VASP was used with r2SCAN to calculate mean nearest-neighbour distance and formation energy. The calculations cover 9 crystals of space group I4_1md. The table below gives the results.

```
crystal,mean nearest-neighbour distance (Å),formation energy (eV/atom)
LaMgGe,2.8598,-0.6482
CaPdTe,2.8186,-1.1447
LaIrGe,2.6700,-0.9650
NbAs,2.6232,-0.7995
Sr2S3,2.6210,-1.8715
TaAlSe4,2.5021,-0.7202
TaN,2.2181,-1.3121
NbSiO4,1.7979,-2.7036
WSiO4,1.7886,-2.2870
```

In this table, a higher formation energy tends to go with a larger mean nearest-neighbour distance. The tendency has exceptions. Compare TaAlSe4 with CaPdTe. The formation energy is -0.7202 eV/atom for TaAlSe4 and -1.1447 eV/atom for CaPdTe, so it is higher for TaAlSe4. The mean nearest-neighbour distance is 2.5021 Å for TaAlSe4 and 2.8186 Å for CaPdTe, which is smaller for TaAlSe4. The highest formation energy in the table is that of LaMgGe, -0.6482 eV/atom. The lowest is that of NbSiO4, -2.7036 eV/atom.